Band gaps of crystals that contain oxygen

We report the band gaps of 8 crystals that contain oxygen, calculated at the LAK level with VASP. The geometries used here come from earlier relaxations with r2SCAN. We list the mean atomic mass for reference. It follows from the formula.

| crystal | structure | mean atomic mass (u) | band gap (eV) |
|---|---|---|---|
| Sr3P2O8 | R-3m | 35 | 6.6 |
| CdWPb2O6 | Imm2 | 81 | 3.4 |
| CaTiO3 | Pnma | 27 | 3.0 |
| ZrTi2Pb3O9 | Pm | 64 | 2.6 |
| CdGeO3 | R-3 | 47 | 2.5 |
| BaSrTi2O6 | P4/mmm | 42 | 2.4 |
| LiNb2AlO6 | Pmm2 | 32 | 0.0 |
| HfVO4 | P4/mmm | 49 | 0.0 |

Across these crystals, the mean atomic mass gives little guide to the band gap.